This table gives calculated values of the density of states near the Fermi level and density for 10 crystals that contain carbon, obtained with r2SCAN in VASP. The mean atomic mass is obtained from the formula alone and is not an outcome of the calculations.

```
crystal	DOS within 0.2 eV of the Fermi level (states/eV per atom)	mean atomic mass (u)	density (g/cm³)
Li6CO (P-6m2)	0.080	8.71	1.52
Si3GeC2 (Imm2)	0.126	30.15	3.81
V4CN3 (Cmmm)	0.745	32.23	6.10
ZrCr2CN2 (I4mm)	0.385	39.21	6.24
CrRuCN (P6_3mc)	0.677	44.77	8.10
Ni3C (R-3c)	0.621	47.02	8.12
Si3Ge4C (Cm)	0.090	48.35	4.30
Si2Ge3Sn2C (R3m)	0.158	65.44	4.93
Ti2Ta3C5 (C2/m)	0.287	69.86	10.76
Ge3Sn2C (P3m1)	0.094	77.89	5.76
```

Ti2Ta3C5 has the highest density in the table (10.76 g/cm³). The lowest density is found for Li6CO (1.52 g/cm³). Crystals with a higher density of states near the Fermi level tend to have a higher density. The tendency does not hold for V4CN3 and Ti2Ta3C5. The density of states near the Fermi level of V4CN3, 0.745 states/eV per atom, is higher than that of Ti2Ta3C5, 0.287 states/eV per atom, but its density, 6.10 g/cm³, is lower than the 10.76 g/cm³ of Ti2Ta3C5. Of the crystals in the table, 3 contain silicon. Their mean density is 4.35 g/cm³, against 6.66 g/cm³ for the remaining crystals.